### Crystals that contain sulfur: calculated effective hole mass and band gap

Using CP2K 2026.2 at the LDA level, we calculated the effective hole mass and band gap of 11 crystals that contain sulfur. The results are tabulated below. These calculations start from structures that had already been relaxed with PBE+D3(BJ). Unlike the other columns, the mean atomic mass requires no calculation, as it is fixed by the formula.

| crystal | hole mass (mₑ) | band gap (eV) | mean atomic mass (u) |
|---|---|---|---|
| AlGa3SeS3 (P3m1) | 0.4 | 1.3 | 51.4 |
| AlGaIn4Se3S3 (Cm) | 0.4 | 1.2 | 74.1 |
| Al8Se5S3 (P3m1) | 0.4 | 1.2 | 44.2 |
| Sb2Se2S (Pnma) | 0.5 | 0.8 | 86.7 |
| MoS2 (R3m) | 0.7 | 0.7 | 53.4 |
| Mo2SeS3 (C2/m) | 0.8 | 0.7 | 61.2 |
| Mo4Se7S (Cm) | 0.8 | 0.7 | 80.7 |
| Mo4TeSe4S3 (Pm) | 0.9 | 0.5 | 77.0 |
| AlPSe2S2 (P-4) | 0.9 | 1.4 | 46.7 |
| Sb8SeS11 (Pm) | 1.0 | 1.0 | 70.3 |
| Mo4Te2Se5S (Pm) | 1.0 | 0.4 | 88.8 |

The largest band gap in the table belongs to AlPSe2S2, at 1.4 eV, and the smallest to Mo4Te2Se5S, at 0.4 eV. Crystals with a higher mean atomic mass generally have a smaller band gap, although the trend is not without exceptions. AlGaIn4Se3S3 and MoS2 go against this tendency. AlGaIn4Se3S3 has the higher mean atomic mass (74.1 u against 53.4 u), yet its band gap is larger (1.2 eV against 0.7 eV). The calculations cannot confirm that all of these crystals can be made. Some have so far been described only on paper.